The densities of 10 crystals that contain tellurium were calculated with SevenNet-0+D3(BJ) by means of SevenNet 0.13.0. The values are reported in the table below. The column of mean atomic masses is derived from the formulae and does not depend on the calculations.

```json
[
  {"crystal": "MgMnTe2", "structure": "P-4m2", "mean atomic mass (u)": 83.6, "density (g/cm³)": 4.36},
  {"crystal": "Cs3TeF", "structure": "Pm-3m", "mean atomic mass (u)": 109.1, "density (g/cm³)": 4.61},
  {"crystal": "MgTe", "structure": "NiAs type", "mean atomic mass (u)": 76.0, "density (g/cm³)": 4.90},
  {"crystal": "Zn3BeTe4", "structure": "P-43m", "mean atomic mass (u)": 89.4, "density (g/cm³)": 5.60},
  {"crystal": "ZnTe", "structure": "P6_422", "mean atomic mass (u)": 96.5, "density (g/cm³)": 6.32},
  {"crystal": "Sb2TeSe2", "structure": "R-3m", "mean atomic mass (u)": 105.8, "density (g/cm³)": 6.33},
  {"crystal": "Sb2As2Te5Se", "structure": "Pm", "mean atomic mass (u)": 111.0, "density (g/cm³)": 6.47},
  {"crystal": "Bi2Sb2TeSe2S3", "structure": "Pm", "mean atomic mass (u)": 104.3, "density (g/cm³)": 6.55},
  {"crystal": "YBiTe3", "structure": "R3m", "mean atomic mass (u)": 136.1, "density (g/cm³)": 6.79},
  {"crystal": "W2Te3Se", "structure": "P-3m1", "mean atomic mass (u)": 138.2, "density (g/cm³)": 9.80}
]
```

At one end of the range lies W2Te3Se, with a density of 9.80 g/cm³, and at the other end lies MgMnTe2, with a density of 4.36 g/cm³. Crystals with a higher density tend to have a higher mean atomic mass as well. The tendency does not hold for ZnTe and Cs3TeF. Here ZnTe has the higher density (6.32 g/cm³, against 4.61 g/cm³ for Cs3TeF), but its mean atomic mass, 96.5 u, is lower than the 109.1 u found for Cs3TeF. The lower density of Cs3TeF, whose atoms are the heavier, is explained by the volume per atom. For Cs3TeF it amounts to 39.3 Å³, whereas for ZnTe it is 25.3 Å³.